**Formation energy, net spin moment per atom outside the frozen 4f shells and volume per atom of crystals of three elements**

We calculate the formation energy, net spin moment per atom outside the frozen 4f shells and volume per atom of 7 crystals of three elements with PBE, using VASP, and collect the results in the table below. The mean atomic mass is fixed by the formula and needs no calculation.

```
crystal	structure	mean atomic mass (u)	formation energy (eV/atom)	net moment per atom, without frozen 4f (μB)	volume per atom (Å³)
ErFe10Ge2	P4/nmm	67.00	-0.14	1.642	13.06
Nd3Co13B2	P6/mmm	67.80	-0.15	0.761	13.28
DyZn2Fe3	P6/mmm	76.80	-0.06	0.958	15.37
Tm2CoGe2	C2/m	108.41	-0.75	0.000	19.12
Ho3NiGe2	Pnma	116.46	-0.80	0.000	21.96
Ho4Mn4In7	I4/mmm	112.21	-0.16	0.000	22.69
Er3Mn3Sb4	Fdd2	115.36	-0.37	0.000	23.21
```

Of all crystals listed, Er3Mn3Sb4 shows the largest volume per atom, at 23.21 Å³, while ErFe10Ge2 shows the smallest, at 13.06 Å³. Crystals with a larger volume per atom tend to have a higher mean atomic mass as well, although the trend is not strict. Ho4Mn4In7 departs from this trend: its volume per atom is larger than that of Ho3NiGe2 (22.69 Å³ against 21.96 Å³), yet its mean atomic mass is lower (112.21 u against 116.46 u).